## Band gap and effective electron mass of selected crystals that contain indium

The table below lists band gap and effective electron mass for 11 crystals that contain indium, calculated with PBE+D3(BJ) in GPAW 26.7.0.

| crystal | structure | band gap (eV) | electron mass (mₑ) |
|---|---|---|---|
| InB5N6 | P-62m | 3.11 | 1.00 |
| AlGaIn2O6 | R3 | 2.00 | 0.22 |
| Al2In2Se3S | P3m1 | 1.02 | 0.44 |
| ScInSe3 | P3m1 | 1.00 | 0.18 |
| Ga4In2Se3S3 | Cm | 0.85 | 0.14 |
| Ga6In2Se5S3 | P3m1 | 0.78 | 0.13 |
| GaIn3Se4 | P1 | 0.78 | 0.18 |
| GaIn3Se3S | Cm | 0.51 | 0.10 |
| In3TeSeS | Cm | 0.41 | 0.09 |
| GaIn3Se4 | P2_1/m | 0.40 | 0.08 |
| In8Se7S | P3m1 | 0.32 | 0.07 |

There is a positive tendency between band gap and effective electron mass. Where the band gap is larger, the effective electron mass is mostly larger too. Ga4In2Se3S3 goes against this: its band gap is larger than that of GaIn3Se4 (P1) (0.85 eV against 0.78 eV), yet its effective electron mass is smaller (0.14 mₑ against 0.18 mₑ). The effective electron mass of InB5N6 is the largest in the set (1.00 mₑ), and that of In8Se7S is the smallest (0.07 mₑ). Keep in mind that a calculation like this says nothing about whether each crystal can actually be made, and some are purely hypothetical.